For 7 crystals with the hcp structure, I calculated the density and volume per atom with PBEsol+D3 as implemented in Quantum ESPRESSO. The results are collected in the following table.

```json
[
  {"crystal": "In", "density (g/cm³)": 7.64, "volume per atom (Å³)": 24.96},
  {"crystal": "Ge", "density (g/cm³)": 6.70, "volume per atom (Å³)": 17.99},
  {"crystal": "Ag", "density (g/cm³)": 11.02, "volume per atom (Å³)": 16.26},
  {"crystal": "Ir", "density (g/cm³)": 22.95, "volume per atom (Å³)": 13.91},
  {"crystal": "Rh", "density (g/cm³)": 12.77, "volume per atom (Å³)": 13.38},
  {"crystal": "V", "density (g/cm³)": 6.51, "volume per atom (Å³)": 12.99},
  {"crystal": "Co", "density (g/cm³)": 9.56, "volume per atom (Å³)": 10.24}
]
```

I obtain the highest density for Ir, with 22.95 g/cm³, and the lowest for V, with 6.51 g/cm³. In this table I see no clear relation between the volume per atom and the density. Throughout, the density follows from the mean atomic mass and the volume per atom: dividing the first (in u) by the second (in Å³) and multiplying by 1.6605 gives g/cm³.